Crystals of space group Cm that contain oxygen and their mean nearest-neighbour distance, band gap and formation energy

Below are 12 crystals of space group Cm that contain oxygen with their mean nearest-neighbour distance, band gap and formation energy. The values come from calculations with PBE, run in VASP 6.6.1. The calculations do not give the mean atomic mass. The formula does.

| crystal | mean nearest-neighbour distance (Å) | band gap (eV) | formation energy (eV/atom) | mean atomic mass (u) |
|---|---|---|---|---|
| MgHg5O6 | 2.1872 | 0.0 | -0.57 | 93.60 |
| MgZn4SnO6 | 2.0045 | 0.6 | -1.52 | 41.71 |
| AlGaCd3SnO8 | 2.0242 | 0.6 | -1.61 | 48.62 |
| MgCdO2 | 2.0505 | 1.1 | -1.81 | 42.18 |
| ZnAlGa3CdO8 | 1.9274 | 1.2 | -1.78 | 38.71 |
| ZnSn5O6 | 2.1515 | 1.2 | -1.25 | 62.91 |
| Mg2Zn2Cd2S5O | 2.3173 | 1.3 | -1.03 | 48.37 |
| Mg2In2CdSiO8 | 1.9488 | 1.4 | -2.02 | 39.05 |
| HfIn2SiO7 | 1.8452 | 2.6 | -2.39 | 49.84 |
| La2LuScO6 | 2.1760 | 3.4 | -3.48 | 59.37 |
| LuAl3O6 | 1.8353 | 4.0 | -3.11 | 35.19 |
| Sc2ZrSiO7 | 1.8410 | 4.4 | -3.27 | 29.20 |

The formation energy and the band gap tend to move in opposite directions. A higher formation energy mostly goes with a smaller band gap. One exception is Mg2Zn2Cd2S5O. It has a higher formation energy than AlGaCd3SnO8 (-1.03 eV/atom against -1.61 eV/atom), but a larger band gap (1.3 eV against 0.6 eV).